### Calculated band gap, effective electron mass and volume per atom of crystals of space group Pm

The following table contains calculated values of band gap, effective electron mass and volume per atom for 13 crystals of space group Pm. The calculations were carried out in VASP with PBEsol.

<table>
<tr><th>crystal</th><th>band gap (eV)</th><th>electron mass (mₑ)</th><th>volume per atom (Å³)</th></tr>
<tr><td>Na2AsPH8O10</td><td>4.29</td><td>0.668</td><td>9.9</td></tr>
<tr><td>ScAl4Ga3N8</td><td>3.02</td><td>0.265</td><td>11.2</td></tr>
<tr><td>Pb2SeSO6</td><td>2.92</td><td>0.563</td><td>15.0</td></tr>
<tr><td>YInO3</td><td>1.96</td><td>0.310</td><td>12.8</td></tr>
<tr><td>MgZn2SnO4</td><td>1.08</td><td>0.397</td><td>13.4</td></tr>
<tr><td>Mg2BeCd2HgSe6</td><td>1.02</td><td>0.117</td><td>25.5</td></tr>
<tr><td>Sc2In3B3N8</td><td>0.91</td><td>0.251</td><td>11.2</td></tr>
<tr><td>K8ZnHgAs2P2</td><td>0.84</td><td>0.262</td><td>35.3</td></tr>
<tr><td>Mg3Cd3Te4S2</td><td>0.78</td><td>0.149</td><td>30.1</td></tr>
<tr><td>ZnCd4HgS6</td><td>0.73</td><td>0.094</td><td>23.9</td></tr>
<tr><td>Al5GaSbAs5</td><td>0.72</td><td>0.104</td><td>23.9</td></tr>
<tr><td>Al2GaIn2As5</td><td>0.38</td><td>0.040</td><td>24.8</td></tr>
<tr><td>In6AsP5</td><td>0.36</td><td>0.032</td><td>25.8</td></tr>
</table>

Of all crystals in the table, Na2AsPH8O10 has the largest effective electron mass, 0.668 mₑ, while In6AsP5 has the smallest effective electron mass, 0.032 mₑ. As a rule, crystals with a larger effective electron mass are seen to have a larger band gap as well, although there are exceptions. Not all crystals follow the trend, as MgZn2SnO4 and ScAl4Ga3N8 show. The effective electron mass is larger for MgZn2SnO4 (0.397 mₑ versus 0.265 mₑ), but the band gap of MgZn2SnO4, 1.08 eV, is smaller than that of ScAl4Ga3N8, 3.02 eV. A mean effective electron mass of 0.484 mₑ is found for the 4 crystals that contain oxygen, and one of 0.146 mₑ for all the others. ScAl4Ga3N8 and K8ZnHgAs2P2 have nearly the same effective electron mass, 0.265 mₑ and 0.262 mₑ, but clearly different values of band gap: 3.02 eV for ScAl4Ga3N8 and 0.84 eV for K8ZnHgAs2P2.